## Computed values of transverse speed of sound, longitudinal speed of sound and Young's modulus for crystals of three elements

The table below lists the transverse speed of sound, longitudinal speed of sound and Young's modulus of 18 crystals of three elements, as calculated with r2SCAN in VASP.

```
crystal          structure  transverse speed of sound (km/s)  longitudinal speed of sound (km/s)  Young's modulus (GPa)
KTlBr2               P-3m1                             1.225                                 2.4                   18.2
CsHgSb            P6_3/mmc                             1.442                                 2.6                   32.5
Hg6Se5S                 R3                             1.312                                 3.0                   36.8
Bi2TeO2             I4/mmm                             1.929                                 3.7                   91.6
CsGaCl3   cubic perovskite                             2.078                                 3.9                   42.2
PtSnS4                P2/m                             2.361                                 4.8                   90.2
FeNi2Sb            Heusler                             2.083                                 4.9                  110.6
CdCN2                 R-3m                             2.219                                 5.2                   65.1
Al2SbAs               P3m1                             3.033                                 5.3                   92.2
SrWO3     cubic perovskite                             3.165                                 6.2                  221.7
Co3PtSi4                R3                             3.179                                 6.4                  235.9
GeSnO4               F-43m                             2.707                                 6.8                   58.9
RuWO4              P-42_1m                             3.453                                 6.9                  281.4
SrZrO3                Pnma                             4.073                                 7.2                  226.9
CdSiO3                R-3c                             4.363                                 8.0                  332.1
ZrGeO4                Cmmm                             4.469                                 8.2                  290.9
Mo3PC2                 R32                             4.787                                 8.2                  456.9
TiNbN2                Pmm2                             5.157                                 8.9                  449.9
```

On the whole, a higher longitudinal speed of sound is accompanied by a higher transverse speed of sound, though some exceptions occur. The trend does not hold for GeSnO4 and SrWO3: although GeSnO4 has the higher longitudinal speed of sound of the two (6.8 km/s against 6.2 km/s), its transverse speed of sound of 2.707 km/s is lower than the 3.165 km/s of SrWO3. The longitudinal speed of sound ranges from 2.4 km/s for KTlBr2 to 8.9 km/s for TiNbN2.